Formation energy and minimum direct gap of crystals that contain zinc

The formation energy and minimum direct gap shown here for 8 crystals that contain zinc are calculated values. Quantum ESPRESSO 7.5 was used, with PBE as the method. The mean atomic mass column is obtained from the formula alone, not from the calculations.

```json
[
  {"crystal": "La4ZnPdO8", "structure": "C2/m", "formation energy (eV/atom)": -2.55, "minimum direct gap (eV)": 1.23, "mean atomic mass (u)": 61.10},
  {"crystal": "Ba2ZnMoO6", "structure": "Fm-3m", "formation energy (eV/atom)": -2.33, "minimum direct gap (eV)": 2.34, "mean atomic mass (u)": 53.20},
  {"crystal": "ZnSiO3", "structure": "C2/m", "formation energy (eV/atom)": -2.04, "minimum direct gap (eV)": 2.71, "mean atomic mass (u)": 28.29},
  {"crystal": "ZnGeO2", "structure": "R-3m", "formation energy (eV/atom)": -0.90, "minimum direct gap (eV)": 0.81, "mean atomic mass (u)": 42.50},
  {"crystal": "Zn4SeS3", "structure": "Cm", "formation energy (eV/atom)": -0.78, "minimum direct gap (eV)": 1.66, "mean atomic mass (u)": 54.58},
  {"crystal": "Zn3PbS4", "structure": "R3m", "formation energy (eV/atom)": -0.65, "minimum direct gap (eV)": 1.32, "mean atomic mass (u)": 66.45},
  {"crystal": "Zn2HgS3", "structure": "P6_3mc", "formation energy (eV/atom)": -0.55, "minimum direct gap (eV)": 0.61, "mean atomic mass (u)": 71.25},
  {"crystal": "Zn3CdTe4", "structure": "R3m", "formation energy (eV/atom)": -0.46, "minimum direct gap (eV)": 0.74, "mean atomic mass (u)": 102.37}
]
```

For ZnSiO3, a minimum direct gap of 2.71 eV is calculated, which is the largest in the table. The smallest minimum direct gap is that of Zn2HgS3, 0.61 eV. In general, the minimum direct gap is smaller where the mean atomic mass is higher.

An exception is found for Zn4SeS3 and ZnGeO2: the mean atomic mass of Zn4SeS3 is higher (54.58 u against 42.50 u), yet its minimum direct gap is larger (1.66 eV against 0.81 eV). The mean minimum direct gap is 1.77 eV for the 4 crystals that contain oxygen and 1.08 eV for all others.